This table contains calculated values of the band gaps for 13 crystals of space group I-42d. The calculations were made with PBE in VASP. The crystal structures were relaxed with PBEsol before these calculations. Values of the mean atomic mass derive from the formula rather than from the calculations. Measured band gaps are usually larger than those calculated with PBE.

```
crystal,band gap (eV),mean atomic mass (u)
InCuTe2,0.150,108
GaAgTe2,0.343,108
SiTe2,0.761,94
GeSnAs2,0.000,85
In2AsP,0.197,84
GaAgSe2,0.286,84
InAgS2,0.391,72
ScCuSe2,1.102,67
GeSnN2,0.000,55
ZnGeP2,1.173,50
GeS2,2.405,46
CuBS2,1.725,35
MgSiN2,3.496,20
```

Where the band gap is larger, the mean atomic mass is usually lower. SiTe2 does not follow this tendency. Compared with GeSnN2, it has the larger band gap (0.761 eV against 0.000 eV), but the higher mean atomic mass (94 u against 55 u).